The table below gives the band gap, formation energy and mean nearest-neighbour distance of 15 crystals that contain scandium, which I calculated with r2SCAN in VASP 6.6.1. I did not calculate the mean atomic mass. It follows from the chemical formula.

```
crystal        structure  mean atomic mass (u)  band gap (eV)  formation energy (eV/atom)  mean nearest-neighbour distance (Å)
ScInS2              R-3m                 55.97           0.63                       −1.51                               2.7378
YScAl2As4         I4/mmm                 60.94           0.00                       −0.85                               2.7329
ScCr2           P6_3/mmc                 49.65           0.00                        0.39                               2.6140
ScAuSi             P-6m2                 90.00           0.00                       −0.82                               2.6115
ScNi2Pt3            Cmmm                124.60           0.00                       −0.55                               2.5581
Sc3InN4           I4/mmm                 38.21           1.00                       −1.62                               2.2475
Sc3InN4           P2_1/m                 38.21           1.22                       −1.63                               2.2454
KScNb2O6          P4/mmm                 36.59           0.00                       −2.74                               2.1334
ScAlInN3            Imm2                 38.13           2.36                       −1.07                               2.1298
Sc5GaN6            P-6m2                 31.55           1.38                       −1.78                               2.1255
Ca2ScTaO6         P4/mmm                 40.21           2.37                       −3.36                               2.1073
Sc2FeRuO6           C2/m                 34.28           0.00                       −2.05                               1.9560
ScTaO4            I4_1/a                 48.32           4.28                       −3.45                               1.9418
ScAlGa2In4O12         P1                 43.13           2.28                       −2.27                               1.9389
ScAl3B4N8             Pm                 17.57           2.78                       −1.15                               1.6445
```

Where the band gap is larger, the mean nearest-neighbour distance tends to be smaller. Sc3InN4 (P2_1/m) goes against this. Its band gap is larger than that of Sc2FeRuO6 (1.22 eV against 0.00 eV), yet its mean nearest-neighbour distance is larger (2.2454 Å against 1.9560 Å).